Below are the lattice parameter c and mean nearest-neighbour distance of 11 crystals of the NiAs type that contain germanium. None of these numbers are measured. They come from PBEsol calculations done in GPAW 26.7.0.

| crystal | c (Å) | mean nearest-neighbour distance (Å) |
|---|---|---|
| TaGe | 8.21 | 2.703 |
| GePb | 7.80 | 2.971 |
| GeTe | 7.19 | 2.967 |
| GeSn | 7.18 | 2.872 |
| ZrGe | 6.79 | 2.755 |
| InGe | 6.14 | 2.875 |
| RuGe | 6.01 | 2.476 |
| SiGe | 5.80 | 2.610 |
| GeC | 5.21 | 2.188 |
| CoGe | 5.05 | 2.375 |
| NiGe | 4.87 | 2.406 |

On the whole, the lattice parameter c rises along with the mean nearest-neighbour distance: where the mean nearest-neighbour distance is larger, the lattice parameter c is usually larger too. The trend does not hold everywhere. InGe has a larger mean nearest-neighbour distance than TaGe (2.875 Å vs. 2.703 Å), and still its lattice parameter c (6.14 Å) is smaller than that of TaGe (8.21 Å).